Below are the lattice parameter a and formation energy of 6 crystals of space group P2_13 that contain palladium, obtained from PET-OMAD-S calculations in UPET 0.3.1. The mean atomic mass is not a calculated result but follows directly from the chemical formula.

```
crystal,mean atomic mass (u),a (Å),formation energy (eV/atom)
PdSeS,72,6.0063,-0.2905
PdTeSe,104,6.3657,-0.3023
PdGe,90,4.9634,-0.4175
PdSbS,87,6.1635,-0.4560
PdSi,67,4.8104,-0.4885
GaPd,88,4.8781,-0.6978
```

Ordered by lattice parameter a, the crystals fall roughly into the same order of formation energy. One departure from this trend concerns PdTeSe and PdSeS. Although the lattice parameter a of PdTeSe is larger (6.3657 Å versus 6.0063 Å), its formation energy is lower (-0.3023 eV/atom versus -0.2905 eV/atom). PdSeS has the highest formation energy in the table, at -0.2905 eV/atom, and GaPd the lowest, at -0.6978 eV/atom.